# Calculated elastic constant C44, elastic constant C11 and band gap for crystals that contain oxygen

In the following table, 9 crystals that contain oxygen are compared by their elastic constant C44, elastic constant C11 and band gap. These values come from calculations with PBEsol in the unnamed code. The mean atomic mass is included for comparison. It is found from the formula rather than from the calculations.

\begin{tabular}{lrrrrr}
\hline
crystal & structure & C44 (GPa) & mean atomic mass (u) & C11 (GPa) & band gap (eV) \\
\hline
Cd2HgO3 & R-3m & 1.06 & 79 & 131.53 & 0.000 \\
ZrO2 & I4/m & 25.79 & 41 & 165.64 & 3.885 \\
HfO2 & I4/m & 31.33 & 70 & 173.46 & 3.898 \\
GeO2 & P4\_12\_12 & 43.15 & 35 & 42.08 & 3.376 \\
MgCdO2 & P-4m2 & 45.32 & 42 & 165.63 & 1.000 \\
Ba2TaSbO6 & P4/mmm & 47.37 & 67 & 283.19 & 0.000 \\
MoO3 & P6/mmm & 55.34 & 36 & 357.30 & 0.000 \\
MgZnSi2O6 & R3 & 64.61 & 24 & 431.97 & 4.570 \\
Lu2Ge2O7 & Fd-3m & 114.82 & 55 & 397.89 & 3.288 \\
\hline
\end{tabular}

There is a general tendency for the elastic constant C11 and the elastic constant C44 to rise together, so a higher elastic constant C11 usually comes with a higher elastic constant C44. ZrO2 and GeO2 go against this tendency. ZrO2 has the higher elastic constant C11 of the two (165.64 GPa against 42.08 GPa), but its elastic constant C44 (25.79 GPa) is lower than that of GeO2 (43.15 GPa). Lu2Ge2O7 has the highest elastic constant C44 in the table (114.82 GPa), while the lowest elastic constant C44 belongs to Cd2HgO3 (1.06 GPa). In general, PBEsol gives band gaps smaller than those that are measured.